### Effective hole mass, elastic constant C13 and electronic permittivity of crystals that contain gallium

Below, effective hole mass, elastic constant C13 and electronic permittivity for 10 crystals that contain gallium. All of it was calculated in VASP at the PBEsol level.

| crystal | hole mass (mₑ) | C13 (GPa) | electronic relative permittivity |
|---|---|---|---|
| GaAsO3 (R3m) | 1.567 | 33 | 4.204 |
| ScAl2GaN4 (R-3m) | 0.690 | 86 | 7.400 |
| Al3GaO6 (R-3) | 1.843 | 78 | 3.376 |
| Sc2Al2GaN5 (R-3m) | 0.575 | 90 | 8.583 |
| Sc2AlGaN4 (R3m) | 0.635 | 96 | 9.198 |
| AlGa3P4 (P3m1) | 0.299 | 38 | 9.914 |
| Y2AlGaO6 (P-6m2) | 1.152 | 148 | 4.040 |
| AlGa2InP4 (P-4m2) | 0.227 | 60 | 10.229 |
| Al2GaBN4 (I-42m) | 0.599 | 171 | 5.222 |
| Al3GaH12 (R-3m) | 0.601 | 9 | 4.112 |

Looking at elastic constant C13, the range runs from 9 GPa for Al3GaH12 up to 171 GPa for Al2GaBN4. Plot elastic constant C13 against effective hole mass for this set and you get a scatter without an obvious trend. The effective hole mass barely separates Al2GaBN4 (0.599 mₑ) from Al3GaH12 (0.601 mₑ). The elastic constant C13 does: 171 GPa against 9 GPa.